**Mean nearest-neighbour distance and density across a set of crystals of space group Pm**

Calculated with PET-OMAD-S in UPET 0.3.1, the mean nearest-neighbour distance and density of 12 crystals of space group Pm are collected in the table below. Mean atomic masses in the table follow directly from the formulas and are not results of the calculations.

<table>
<tr><th>crystal</th><th>mean nearest-neighbour distance (Å)</th><th>mean atomic mass (u)</th><th>density (g/cm³)</th></tr>
<tr><td>Ta2VMoP4</td><td>2.44</td><td>79.1</td><td>8.911</td></tr>
<tr><td>NiPtSi2</td><td>2.33</td><td>77.5</td><td>9.608</td></tr>
<tr><td>SiSn</td><td>2.50</td><td>73.4</td><td>4.563</td></tr>
<tr><td>Si5Ge4Pb3C4</td><td>2.14</td><td>68.8</td><td>6.537</td></tr>
<tr><td>Al2Ga2InAs3P2</td><td>2.42</td><td>59.5</td><td>4.342</td></tr>
<tr><td>Al3InAs3P</td><td>2.44</td><td>56.4</td><td>4.001</td></tr>
<tr><td>Ge3SnC4</td><td>1.79</td><td>48.1</td><td>6.027</td></tr>
<tr><td>HfSiGeN4</td><td>1.82</td><td>47.9</td><td>6.155</td></tr>
<tr><td>ScAlIn2N4</td><td>2.00</td><td>44.7</td><td>5.369</td></tr>
<tr><td>MgZnSn2O6</td><td>2.03</td><td>42.3</td><td>5.960</td></tr>
<tr><td>ScAlGaInN4</td><td>1.96</td><td>39.1</td><td>5.104</td></tr>
<tr><td>ScAl2GaN4</td><td>1.92</td><td>28.1</td><td>4.026</td></tr>
</table>

In general, a larger mean nearest-neighbour distance goes with a higher mean atomic mass in this table. Compare MgZnSn2O6 and Ge3SnC4. Although the mean nearest-neighbour distance of MgZnSn2O6 is larger (2.03 Å against 1.79 Å), its mean atomic mass (42.3 u) is lower than the 48.1 u of Ge3SnC4. Of all entries, SiSn shows the largest mean nearest-neighbour distance and Ge3SnC4 the smallest, with 2.50 Å and 1.79 Å respectively.